The table collects the calculated volume per atom, minimum direct gap and refractive index at 193 nm of 6 crystals of space group Pm, obtained with r2SCAN as implemented in VASP 6.6.1. No calculation is required for the mean atomic mass, which is determined by the formula.

| crystal | mean atomic mass (u) | volume per atom (Å³) | minimum direct gap (eV) | refractive index at 193 nm |
|---|---|---|---|---|
| ZnGa2In2CdO8 | 48.20 | 12.28 | 1.41 | 2.0 |
| MgZnGa2In2O8 | 41.91 | 11.69 | 2.22 | 2.1 |
| Si3Sn3N8 | 39.46 | 13.26 | 1.96 | 2.3 |
| AlGa4In3N8 | 47.65 | 12.80 | 1.15 | 2.4 |
| Al3Ga5C6 | 35.83 | 11.97 | 1.36 | 2.5 |
| Si5SnN8 | 26.51 | 11.30 | 3.72 | 2.5 |

The 3 crystals that contain indium have a mean refractive index at 193 nm of 2.2, compared with 2.4 for the remaining crystals. Across the table, a higher mean atomic mass mostly coincides with a lower refractive index at 193 nm. Counter to the trend, AlGa4In3N8 shows a refractive index at 193 nm of 2.4, which is higher than the 2.1 found for MgZnGa2In2O8, even though AlGa4In3N8 has the higher mean atomic mass (47.65 u against 41.91 u).